Calculated net spin moment per atom, maximum zone-centre phonon frequency without LO shift and volume per atom of crystals that contain rhenium

The table below collects the net spin moment per atom, maximum zone-centre phonon frequency without LO shift and volume per atom of 10 crystals that contain rhenium, all of which were calculated with PBEsol in the unnamed plane-wave code. Calculations of this kind cannot show whether all of these crystals can actually be made, and some of them exist only on paper.

```
crystal      structure  net moment per atom (μB)  max. phonon at Γ, no LO shift (cm⁻¹)  volume per atom (Å³)
InAgPdRe         F-43m                      0.53                                 164.0                16.535
Ni2ReSn        Heusler                      0.31                                 194.5                13.618
Sr2VReS6         Fm-3m                      0.01                                 484.3                20.080
RePbF6            R-3m                      0.38                                 617.5                13.792
BaReF6            R-3m                      0.38                                 619.7                14.731
SrReF6            R-3m                      0.38                                 633.4                13.469
CaReF6            R-3m                      0.38                                 643.4                12.611
Sr2ReGeO6        P-3m1                      0.27                                 647.3                13.501
Mn3In2Re3C2      P-4m2                      0.64                                 723.6                12.978
Mn3In2Re3C2       Pmmm                      0.68                                 832.5                13.059
```

Looking across the table, the maximum zone-centre phonon frequency without LO shift is mostly lower where the volume per atom is larger, even if this does not hold for every pair of crystals. An exception can be seen in BaReF6 compared with Ni2ReSn, since BaReF6 has a larger volume per atom (14.731 Å³ as opposed to 13.618 Å³) but a higher maximum zone-centre phonon frequency without LO shift (619.7 cm⁻¹ as opposed to 194.5 cm⁻¹). Of all the crystals listed, Sr2VReS6 shows the largest volume per atom (20.080 Å³), while the smallest volume per atom belongs to CaReF6 (12.611 Å³).